### Maximum atomic spin moment and gap between filled and empty levels for a set of point defects in crystals that contain nitrogen

We calculated the maximum atomic spin moment and gap between filled and empty levels of 10 point defects in crystals that contain nitrogen. The method was WC, and the program was SIESTA. The structures used here come from an earlier relaxation with PBE.

```
crystal      crystal structure                                               defect  max. spin moment of an atom (μB)  gap between filled and empty levels (eV)
ZnGeN2                     R3m                                             14.3% Ag                             0.170                                     0.000
Y2InN3                    Immm                          Y vacancy, cell of 29 atoms                             0.260                                     0.000
SiGeN2O                     Cm                           Ga-doped, cell of 30 atoms                             0.236                                     0.000
Si3Ge3N8                    C2                           Ga-doped, cell of 28 atoms                             0.100                                     0.000
GaInN2                    P3m1           Ga vacancy (site 3 of 3), cell of 35 atoms                             0.684                                     0.019
Si2GeN4                     Pm                                              12.5% C                             0.689                                     0.083
Si5GeN8                    I-4  N vacancy (next to 1 Ge and 2 Si), cell of 27 atoms                             0.329                                     0.211
AlB5N6                    P31m            B vacancy (site 2 of 2), cell of 35 atoms                             0.543                                     0.285
TaNbAl2N4O2                 P1            N vacancy (site 4 of 4), cell of 29 atoms                             0.493                                     0.333
Ge3N4                   P6_3/m                            C-doped, cell of 28 atoms                             0.601                                     0.570
```

The table shows a trend. When the gap between filled and empty levels is larger, the maximum atomic spin moment is mostly larger too. Among the departures from this tendency is the N vacancy in TaNbAl2N4O2. Its gap between filled and empty levels of 0.333 eV exceeds the 0.019 eV of the Ga vacancy in GaInN2, whereas its maximum atomic spin moment (0.493 μB) is smaller than the 0.684 μB found for the Ga vacancy in GaInN2.